## Data set of densities of states near the Fermi level for crystals of space group C2/m

Here you will find calculated values of the densities of states near the Fermi level for 16 crystals of space group C2/m. The calculations were done with PBEsol in FLEUR MaX-R8.1. Before these calculations, all structures were relaxed with a different method, r2SCAN. The column with the mean atomic mass is derived from the formula of each crystal rather than calculated.

| crystal | DOS within 0.2 eV of the Fermi level (states/eV per atom) | mean atomic mass (u) |
|---|---|---|
| TiAl6Ni | 0.42 | 33.56 |
| ZrTiN2 | 0.41 | 41.78 |
| TiRuSb2O6 | 0.24 | 48.85 |
| ZrHfTi2N4 | 0.39 | 52.68 |
| Sr2HfRuO6 | 0.28 | 55.08 |
| HfTiNb2C4 | 0.32 | 57.53 |
| Al3Cu3Ag2 | 0.23 | 60.92 |
| TaNb4N5 | 0.37 | 62.26 |
| Zr2HfMoN4 | 0.18 | 64.11 |
| CaZrPd4P4 | 0.34 | 68.09 |
| ZrHf2TiN4 | 0.37 | 69.01 |
| Al2WMo | 0.52 | 83.44 |
| VWGe4 | 0.38 | 87.55 |
| Hf3Ta2N5 | 0.30 | 96.74 |
| In2AgAu3 | 0.27 | 154.74 |
| W6Mo | 0.49 | 171.28 |

In this table, the density of states near the Fermi level and the mean atomic mass show no clear relation to each other. The density of states near the Fermi level ranges from 0.18 states/eV per atom for Zr2HfMoN4 to 0.52 states/eV per atom for Al2WMo.